Using VASP 6.6.1 at the PBE level, the density, density of states near the Fermi level and volume per atom were worked out for 10 crystals of four elements, as the table shows.

| crystal | structure | density (g/cm³) | DOS within 0.2 eV of the Fermi level (states/eV per atom) | volume per atom (Å³) |
|---|---|---|---|---|
| TaAlCoRu | P4mm | 10.9 | 0.57 | 14.07 |
| CoPd3Si3Ge | Pm | 7.6 | 0.30 | 14.54 |
| TiNb3Mo2C3 | P3m1 | 7.6 | 0.54 | 13.40 |
| Ga3SbAsP3 | Cm | 4.5 | 0.10 | 22.99 |
| Hf2TiNbN4 | I-4m2 | 10.4 | 0.43 | 11.07 |
| Ta2Si3Ge3C2 | Imm2 | 7.0 | 0.39 | 16.26 |
| BaLaSn2O6 | R32 | 6.7 | 0.11 | 15.14 |
| Ga2In2Sb3P | R3m | 5.1 | 0.09 | 30.89 |
| Sr2TiBiSe6 | P4/mmm | 5.0 | 0.48 | 29.80 |
| TaWMoP3 | R3 | 10.2 | 0.50 | 15.03 |

The density and the volume per atom tended to move in opposite directions in this table. One exception was Ga2In2Sb3P compared with Ga3SbAsP3. Its density was higher, at 5.1 g/cm³ versus 4.5 g/cm³, but its volume per atom, at 30.89 Å³, was larger than the 22.99 Å³ of Ga3SbAsP3.

At first sight Ga2In2Sb3P might have been expected to be the lighter material, since each of its atoms occupied more space than in Ga3SbAsP3. Its atoms, however, averaged 96 u against 62 u. With density equal to mean atomic mass over volume per atom, that settled the matter in favour of Ga2In2Sb3P. At one end of the range was Ga2In2Sb3P, with a volume per atom of 30.89 Å³. At the other was Hf2TiNbN4, with 11.07 Å³. Not all of these crystals were necessarily makeable, and calculations like these could not tell. Some existed only on paper.